This section collects density, bulk modulus and volume per atom for 20 crystals that contain aluminium. The values are results of PET-OMAD-S+D3(BJ) calculations carried out with UPET. Only the mean atomic mass is not a calculated quantity here. It is fixed by the formula.

```json
[
  {"crystal": "Sc2AlIn2N5", "structure": "R3m", "density (g/cm³)": 6.35, "bulk modulus (GPa)": 213, "mean atomic mass (u)": 41.7, "volume per atom (Å³)": 10.9},
  {"crystal": "YSc2AlN4", "structure": "Cmmm", "density (g/cm³)": 4.96, "bulk modulus (GPa)": 210, "mean atomic mass (u)": 32.7, "volume per atom (Å³)": 11.0},
  {"crystal": "YSc2AlN4", "structure": "Cmme", "density (g/cm³)": 4.87, "bulk modulus (GPa)": 204, "mean atomic mass (u)": 32.7, "volume per atom (Å³)": 11.2},
  {"crystal": "AlGa2BiN4", "structure": "Pm", "density (g/cm³)": 7.06, "bulk modulus (GPa)": 153, "mean atomic mass (u)": 53.9, "volume per atom (Å³)": 12.7},
  {"crystal": "Al4B4SbAsP6", "structure": "Imm2", "density (g/cm³)": 3.40, "bulk modulus (GPa)": 106, "mean atomic mass (u)": 33.4, "volume per atom (Å³)": 16.3},
  {"crystal": "AlGa3P4", "structure": "P-4m2", "density (g/cm³)": 3.80, "bulk modulus (GPa)": 85, "mean atomic mass (u)": 45.0, "volume per atom (Å³)": 19.7},
  {"crystal": "Al5Ga3In4As6P6", "structure": "P1", "density (g/cm³)": 4.42, "bulk modulus (GPa)": 73, "mean atomic mass (u)": 59.9, "volume per atom (Å³)": 22.5},
  {"crystal": "Al3SbP2", "structure": "P3m1", "density (g/cm³)": 3.27, "bulk modulus (GPa)": 73, "mean atomic mass (u)": 44.1, "volume per atom (Å³)": 22.4},
  {"crystal": "AlGa3SbAs3", "structure": "Amm2", "density (g/cm³)": 5.17, "bulk modulus (GPa)": 65, "mean atomic mass (u)": 72.8, "volume per atom (Å³)": 23.4},
  {"crystal": "Al3Ga2In5As10", "structure": "Pm", "density (g/cm³)": 5.20, "bulk modulus (GPa)": 64, "mean atomic mass (u)": 77.2, "volume per atom (Å³)": 24.7},
  {"crystal": "AlIn2As3", "structure": "P3m1", "density (g/cm³)": 5.21, "bulk modulus (GPa)": 63, "mean atomic mass (u)": 80.2, "volume per atom (Å³)": 25.6},
  {"crystal": "Al2SbAs", "structure": "P-4m2", "density (g/cm³)": 4.14, "bulk modulus (GPa)": 62, "mean atomic mass (u)": 62.7, "volume per atom (Å³)": 25.1},
  {"crystal": "Al2In2SbAs2P", "structure": "P1", "density (g/cm³)": 4.83, "bulk modulus (GPa)": 62, "mean atomic mass (u)": 73.3, "volume per atom (Å³)": 25.2},
  {"crystal": "Al3InSb2As2", "structure": "Fmm2", "density (g/cm³)": 4.66, "bulk modulus (GPa)": 59, "mean atomic mass (u)": 73.6, "volume per atom (Å³)": 26.3},
  {"crystal": "AlClO", "structure": "Pmmn", "density (g/cm³)": 3.03, "bulk modulus (GPa)": 58, "mean atomic mass (u)": 26.1, "volume per atom (Å³)": 14.4},
  {"crystal": "Al3InSb3As", "structure": "R3m", "density (g/cm³)": 4.75, "bulk modulus (GPa)": 57, "mean atomic mass (u)": 79.5, "volume per atom (Å³)": 27.8},
  {"crystal": "AlSb", "structure": "zinc blende", "density (g/cm³)": 4.38, "bulk modulus (GPa)": 56, "mean atomic mass (u)": 74.4, "volume per atom (Å³)": 28.2},
  {"crystal": "AlIn2Sb3", "structure": "P3m1", "density (g/cm³)": 5.46, "bulk modulus (GPa)": 48, "mean atomic mass (u)": 103.7, "volume per atom (Å³)": 31.5},
  {"crystal": "Al3GaTeSe3", "structure": "Cm", "density (g/cm³)": 4.36, "bulk modulus (GPa)": 35, "mean atomic mass (u)": 64.4, "volume per atom (Å³)": 24.5},
  {"crystal": "Al4Te2SeS", "structure": "Cm", "density (g/cm³)": 3.88, "bulk modulus (GPa)": 34, "mean atomic mass (u)": 59.3, "volume per atom (Å³)": 25.3}
]
```

The bulk modulus and the volume per atom tend to move in opposite directions: a higher bulk modulus usually comes with a smaller volume per atom. Not every pair follows the rule. For AlGa3SbAs3 the bulk modulus is 65 GPa and for AlClO it is 58 GPa, yet the volume per atom of AlGa3SbAs3 (23.4 Å³) is larger than that of AlClO (14.4 Å³). The highest bulk modulus in the table belongs to Sc2AlIn2N5, at 213 GPa, and the lowest to Al4Te2SeS, at 34 GPa.